Crystals that contain antimony: calculated volume per atom, effective electron mass, density and formation energy

We report the volume per atom, effective electron mass, density and formation energy of 9 crystals that contain antimony, calculated at the rVV10 level with VASP 6.6.1.

| crystal | volume per atom (Å³) | electron mass (mₑ) | density (g/cm³) | formation energy (eV/atom) |
|---|---|---|---|---|
| GeBi3SbTe7 (P3m1) | 34.546 | 0.1 | 6.9 | -0.1840 |
| Ge2BiSbTe5 (P3m1) | 32.297 | 0.1 | 6.4 | -0.1344 |
| GeSb2Te3Se (R3m) | 31.350 | 0.1 | 5.9 | -0.1334 |
| ScSbSe3 (R3m) | 26.449 | 0.4 | 5.1 | -0.9445 |
| GeBi3SbS7 (P3m1) | 25.508 | 0.2 | 5.7 | -0.4359 |
| InBi2SbS6 (R3m) | 25.431 | 0.2 | 5.5 | -0.4866 |
| GeBi2Sb2S7 (P3m1) | 25.152 | 0.2 | 5.3 | -0.4103 |
| GeBiSb3S7 (P3m1) | 24.809 | 0.2 | 4.9 | -0.3855 |
| ScGeSb3S7 (P3m1) | 23.750 | 0.3 | 4.1 | -0.6985 |

The density is highest for GeBi3SbTe7 (6.9 g/cm³) and lowest for ScGeSb3S7 (4.1 g/cm³). Crystals with a higher density tend to have a larger volume per atom as well. For InBi2SbS6 and ScSbSe3 the pattern is reversed: InBi2SbS6 leads in density (5.5 g/cm³ against 5.1 g/cm³), yet its volume per atom is smaller (25.431 Å³ against 26.449 Å³). In g/cm³, the density equals 1.6605 times the mean atomic mass (in u) divided by the volume per atom (in Å³). On average, the density is 6.4 g/cm³ for the 3 crystals that contain tellurium and 5.1 g/cm³ for the others.